What follows are the calculated maximum zone-centre phonon frequency without LO shift, band gap, volume per atom and density of 10 crystals that contain gallium. The method was WC, and the program was GPAW.

\begin{tabular}{lrrrr}
\hline
crystal & max. phonon at Γ, no LO shift (cm⁻¹) & band gap (eV) & volume per atom (Å³) & density (g/cm³) \\
\hline
AlGaBiSb (P3m1) & 311 & 0.000 & 30.2 & 5.869 \\
Ga2Au (antifluorite) & 151 & 0.000 & 19.0 & 9.790 \\
TiGa (P4/mmm) & 269 & 0.000 & 15.2 & 6.410 \\
AlGaSbP (P3m1) & 417 & 0.000 & 24.6 & 4.208 \\
GaAg (CsCl type) & 120 & 0.000 & 17.0 & 8.681 \\
GaIr (CsCl type) & 178 & 0.000 & 13.9 & 15.595 \\
YGa2N3 (Immm) & 605 & 0.852 & 11.3 & 6.650 \\
CaGa2P2 (P6\_3/mmc) & 328 & 0.150 & 20.9 & 3.840 \\
AlGaPN (R3m) & 555 & 0.000 & 15.3 & 3.834 \\
Ga3AsP2 (P3m1) & 372 & 1.056 & 21.4 & 4.481 \\
\hline
\end{tabular}

The density is highest for GaIr (15.595 g/cm³) and lowest for AlGaPN (3.834 g/cm³). In most cases, the crystals with the higher maximum zone-centre phonon frequency without LO shift show the lower density. YGa2N3 and CaGa2P2 go against this tendency. YGa2N3 has the higher maximum zone-centre phonon frequency without LO shift, 605 cm⁻¹ against 328 cm⁻¹. Yet its density is higher, 6.650 g/cm³ against 3.840 g/cm³. GaIr and GaAg also go against the trend. GaIr has the higher maximum zone-centre phonon frequency without LO shift, at 178 cm⁻¹ against 120 cm⁻¹. Yet its density of 15.595 g/cm³ is higher than the 8.681 g/cm³ of GaAg. Among the crystals, 4 contain phosphorus. Their mean density is 4.091 g/cm³, compared with 8.832 g/cm³ for the others.